**Point defects in crystals that contain yttrium: maximum gap near the Fermi level and maximum atomic spin moment**

Below are 9 point defects in crystals that contain yttrium with their maximum gap near the Fermi level and maximum atomic spin moment, all computed at the PBE level using VASP.

```
crystal,crystal structure,defect,max. gap near the Fermi level (eV),max. spin moment of an atom (μB)
Cs2NaYF6,Fm-3m,"Cs vacancy, cell of 29 atoms",6.9,0.08
YAlO3,R-3c,"Cd-doped, cell of 40 atoms",4.5,0.09
LaYAl2O6,Imm2,"Cd-doped, cell of 40 atoms",3.9,0.10
Y3Sc2AlN6,P2/m,"Y vacancy (site 1 of 2), cell of 23 atoms",0.7,0.12
YNbO4,P2_1,"Cu interstitial, cell of 25 atoms",1.7,0.31
YScTa2O8,P2,"F-doped, cell of 24 atoms",3.7,0.45
YTaSi2O8,I-4m2,"Si vacancy (site 2 of 2), cell of 35 atoms",2.8,0.59
YTaO4,C2/c,12.5% Ti,2.8,0.87
YFe3B4O12,R32,"Co-doped, cell of 40 atoms",0.4,4.07
```

On the whole, entries whose maximum gap near the Fermi level is larger show a smaller maximum atomic spin moment. Despite a maximum gap near the Fermi level of 2.8 eV, larger than the 0.7 eV of the Y vacancy in Y3Sc2AlN6, the Si vacancy in YTaSi2O8 has a maximum atomic spin moment of 0.59 μB, which is larger than the 0.12 μB of the Y vacancy in Y3Sc2AlN6. The largest maximum atomic spin moment in the table belongs to Co-doped YFe3B4O12 (4.07 μB), the smallest to the Cs vacancy in Cs2NaYF6 (0.08 μB).